## A table of crystals that contain gallium with band gap and mean nearest-neighbour distance

The table below has 16 crystals that contain gallium in it. The columns are band gap and mean nearest-neighbour distance. None of it is measured. It all comes from PBEsol runs in the unnamed code.

```
crystal	band gap (eV)	mean nearest-neighbour distance (Å)
GaInTe2 (I4cm)	0.0	2.82
Al3GaTe4 (I-42m)	0.0	2.81
NaGa8Pd (C2/m)	0.0	2.59
Ga3Mo2 (P4/m)	0.0	2.55
GaSb3P4 (Cm)	0.0	2.54
Ga2SbAs (Pmn2_1)	0.0	2.50
AlGaAg2As2I2 (C2)	0.6	2.49
Ga2In2SbP3 (Cm)	0.0	2.45
AlGa2In3P6 (C2)	1.2	2.42
Ga3CuAs2Se2 (P-4m2)	0.0	2.42
Ga4SbAsP2 (I-4)	0.7	2.41
ScAl2Ga3P6 (P3m1)	1.0	2.38
Ga4AsN3 (P3m1)	0.0	2.01
Ga7InN8 (P3m1)	1.4	1.96
Hf2NbGaO8 (I-4)	3.1	1.92
Ga3PN2 (P-1)	0.5	1.84
```

Put the band gap next to the mean nearest-neighbour distance. Mostly, when one goes up, the other goes down. But look at AlGaAg2As2I2 and Ga4AsN3. AlGaAg2As2I2 has the larger band gap, 0.6 eV against 0.0 eV. Yet its mean nearest-neighbour distance is larger: 2.49 Å against 2.01 Å. For the mean nearest-neighbour distance, the two ends are GaInTe2 at 2.82 Å and Ga3PN2 at 1.84 Å.